The table below lists the minimum optical phonon frequency, bulk modulus and longitudinal speed of sound of 14 crystals that contain manganese, all calculated with PET-OMat-S in UPET 0.3.1.

\begin{tabular}{lrrr}
\hline
crystal & min. optical phonon at Γ (cm⁻¹) & bulk modulus (GPa) & longitudinal speed of sound (km/s) \\
\hline
MnFe6Pt (Cmmm) & 120.1 & 157.70 & 5.0 \\
Mn2HgSi (P4/mmm) & 75.4 & 110.60 & 4.1 \\
Mn2SeS (P3m1) & 60.9 & 51.63 & 4.5 \\
MnFeNi4Pd2 (P4/mmm) & 124.9 & 168.34 & 5.5 \\
Mn4Co3Pd (P4/mmm) & 91.5 & 194.38 & 5.9 \\
V3Mn3Sn2 (P-6m2) & 96.5 & 105.46 & 4.7 \\
MnCuAuPt (Pmm2) & 79.5 & 150.63 & 4.0 \\
Mn2Al3Co (P4/mmm) & 146.2 & 150.31 & 7.1 \\
MnCuTe2 (P-3m1) & 69.5 & 56.92 & 3.2 \\
MnFeNi2 (P4mm) & 138.1 & 132.27 & 5.2 \\
MnW3 (R-3m) & 88.3 & 259.40 & 5.0 \\
MnCdAsCl (R3m) & 25.4 & 32.37 & 3.2 \\
Mn2Pd (P-3m1) & 90.6 & 77.49 & 4.4 \\
MnPt3 (Cu3Au type) & 112.4 & 189.15 & 4.0 \\
\hline
\end{tabular}

Broadly, the crystals with a higher minimum optical phonon frequency are the ones with a higher longitudinal speed of sound, though there are exceptions. MnPt3 doesn't fit that tendency. Its minimum optical phonon frequency is higher than that of MnW3 (112.4 cm⁻¹ against 88.3 cm⁻¹), yet its longitudinal speed of sound is lower (4.0 km/s against 5.0 km/s). MnFe6Pt and Mn4Co3Pd are another exception: MnFe6Pt has the higher minimum optical phonon frequency (120.1 cm⁻¹ against 91.5 cm⁻¹), but its longitudinal speed of sound is lower (5.0 km/s against 5.9 km/s). Averaged over the 3 crystals that contain iron, the minimum optical phonon frequency is 127.7 cm⁻¹, compared with 85.1 cm⁻¹ for the others.